Using VASP with r2SCAN, the effective electron mass, formation energy and band gap were computed for 11 crystals of space group P2_1/m that contain oxygen. The table below summarises the results. The column of mean atomic mass followed from the formula alone and was not part of the calculated results.

```
crystal   mean atomic mass (u)  electron mass (mₑ)  formation energy (eV/atom)  band gap (eV)
LuScO3                   53.58               1.226                       −3.88           4.41
SrSO3                    33.54               1.018                       −2.41           4.98
Y2O3                     45.16               0.973                       −3.86           3.34
LuYO3                    62.37               0.873                       −3.94           4.83
SnSO3                    39.75               0.730                       −1.30           3.29
Ag2CO3                   45.96               0.723                       −0.87           0.80
PbSO3                    57.45               0.692                       −1.45           3.78
MgSnO2                   43.75               0.626                       −2.01           2.14
LaHO2                    42.98               0.559                       −2.83           4.39
CdSnO2                   65.78               0.421                       −1.25           0.74
MgZnCdO3                 41.68               0.232                       −1.89           1.60
```

The band gap ranged from 0.74 eV for CdSnO2 to 4.98 eV for SrSO3. Crystals with a larger band gap tended to have a lower formation energy. One exception was SrSO3, whose band gap of 4.98 eV was larger than the 4.41 eV of LuScO3, while its formation energy, −2.41 eV/atom, was higher than that of LuScO3, −3.88 eV/atom.